The transverse speed of sound, bulk modulus, Poisson's ratio and density of 8 crystals that contain silicon are shown below. They were computed with the unnamed code at the PBE level.

| crystal | structure | transverse speed of sound (km/s) | bulk modulus (GPa) | Poisson's ratio | density (g/cm³) |
|---|---|---|---|---|---|
| ZnSiAs2 | I-42d | 3.05 | 66.8 | 0.2380 | 4.552 |
| HfTiSiGe | Pmma | 2.13 | 115.5 | 0.3583 | 7.992 |
| TiWSi2 | P-6m2 | 3.20 | 169.5 | 0.2926 | 7.969 |
| HfWSi2 | P-6m2 | 2.67 | 157.1 | 0.2929 | 10.564 |
| W2SiC | P4/mmm | 2.44 | 244.4 | 0.3585 | 12.812 |
| Si14Ge4SnC | P1 | 4.25 | 83.6 | 0.2098 | 3.326 |
| Ni3PdSi4 | P2_1/m | 3.41 | 161.2 | 0.3021 | 6.322 |
| Si6GeSn2C3 | Cm | 4.14 | 98.5 | 0.2154 | 4.047 |

Crystals with a higher density mostly have a higher Poisson's ratio as well. TiWSi2 goes against this tendency when set beside Ni3PdSi4. Its density is higher (7.969 g/cm³ against 6.322 g/cm³). Its Poisson's ratio is lower (0.2926 against 0.3021). The table holds 3 crystals that contain tungsten. The mean density is 10.448 g/cm³ for these and 5.248 g/cm³ for the rest. Of the crystals in the table, W2SiC has the highest density, at 12.812 g/cm³. Si14Ge4SnC has the lowest, at 3.326 g/cm³.